Minimum direct gap and electron affinity for a set of sheets that contain silicon

For this exercise we computed the minimum direct gap and electron affinity of 7 sheets that contain silicon with r2SCAN+D3(BJ), using VASP, and collected the results in the following table.

```
crystal,form,minimum direct gap (eV),electron affinity (eV)
ScSiSe3,4 layers,1.605,4.877
ScSiTe3,2 layers,1.228,4.746
InSiTe3,2 layers,0.956,4.490
SiP2,single layer,1.734,4.143
SiS2,4 layers,2.383,3.898
SiP,single layer,2.202,3.881
SiH,3 layers,2.487,2.951
```

The minimum direct gap ranges from 0.956 eV for InSiTe3 up to 2.487 eV for SiH. On the whole, the minimum direct gap falls as the electron affinity rises: where the electron affinity is larger, the minimum direct gap is usually smaller. You can see an exception in ScSiSe3 and InSiTe3: ScSiSe3 has the larger electron affinity of the two, 4.877 eV compared with 4.490 eV, and still its minimum direct gap (1.605 eV) is larger than that of InSiTe3 (0.956 eV).